**Computed longitudinal speed of sound, volume per atom and Young's modulus of crystals that contain arsenic**

Let's look at 6 crystals that contain arsenic. We use UPET with PET-OMAD-S to calculate their longitudinal speed of sound, volume per atom and Young's modulus, and the table sums them up.

| crystal | structure | longitudinal speed of sound (km/s) | volume per atom (Å³) | Young's modulus (GPa) |
|---|---|---|---|---|
| Al2GaInSb3As | Pm | 4.082 | 28.51 | 63.0 |
| Ga7Sb3AsP3 | R3 | 4.639 | 23.66 | 90.7 |
| Ga3AsP2 | I-4m2 | 5.332 | 20.94 | 107.1 |
| Al4As3P | Pmm2 | 5.956 | 22.24 | 94.9 |
| Zn2SnPbSb2As2 | Ama2 | 3.464 | 28.47 | 52.6 |
| FeAsS | P2_1/c | 6.775 | 13.91 | 267.2 |

FeAsS has the highest longitudinal speed of sound in the table, 6.775 km/s, and Zn2SnPbSb2As2 has the lowest, 3.464 km/s. The table shows a clear tendency. Crystals whose longitudinal speed of sound is higher mostly have a Young's modulus that is higher too. Compare Al4As3P with Ga3AsP2. With 5.956 km/s against 5.332 km/s, Al4As3P has the higher longitudinal speed of sound, yet its Young's modulus of 94.9 GPa comes out lower than the 107.1 GPa we find for Ga3AsP2.